For 11 crystals of two elements we have calculated the band gaps with HSE06@PBE, and the runs were done in GPAW. The results are tabulated below. These runs used structures relaxed previously with PBEsol. The mean atomic mass given in the table is simply taken from the formula of each crystal.

```
crystal            mean atomic mass (u)  band gap (eV)
PbF2 (fluorite)                      82            5.7
Nb2O5 (P2/m)                         38            3.6
Al2S3 (R-3c)                         30            3.4
Si7Ge (P-43m)                        34            0.9
SiO2 (Ima2)                          20            7.4
AlP (zinc blende)                    29            2.3
SiGe (Ama2)                          50            1.0
SiC3 (P3m1)                          16            2.1
SiGe3 (Cm)                           61            0.9
GaBr3 (R-3c)                         77            1.6
Ga2O3 (Ia-3)                         37            4.1
```

The 3 crystals that contain germanium have a mean band gap of 0.9 eV, against 3.8 eV for the others. Band gap and mean atomic mass do not appear to be connected in any clear way across these crystals.